Calculated Fermi velocity and transverse speed of sound of crystals of two elements

For 11 crystals of two elements, the Fermi velocity and transverse speed of sound were determined by calculation. The method was LDA and the code was CP2K 2026.2.

| crystal | mean Fermi velocity (×10⁵ m/s) | transverse speed of sound (km/s) |
|---|---|---|
| CoGe (CsCl type) | 3.1 | 1.8 |
| La3Al (Cu3Au type) | 3.7 | 1.9 |
| CuO (wurtzite) | 2.4 | 1.9 |
| La3Sn (Cu3Au type) | 3.6 | 1.9 |
| LaBi (rock salt) | 6.4 | 1.9 |
| SiSn (R-3m) | 4.5 | 2.5 |
| CaGe2 (R-3m) | 4.6 | 2.9 |
| InC (rock salt) | 8.2 | 2.9 |
| Al3Cu (Cu3Au type) | 12.5 | 3.1 |
| Si3Sn (R-3m) | 7.8 | 3.7 |
| ScS (rock salt) | 7.8 | 4.2 |

A higher Fermi velocity is, for the most part, accompanied by a higher transverse speed of sound. LaBi and SiSn run counter to this tendency. The Fermi velocity of LaBi (6.4 ×10⁵ m/s) exceeds that of SiSn (4.5 ×10⁵ m/s), whereas the transverse speed of sound of LaBi (1.9 km/s) is lower than that of SiSn (2.5 km/s). A second counter-example is provided by Al3Cu and ScS, where Al3Cu has the higher Fermi velocity (12.5 ×10⁵ m/s and 7.8 ×10⁵ m/s, respectively) but its transverse speed of sound is lower (3.1 km/s and 4.2 km/s, respectively).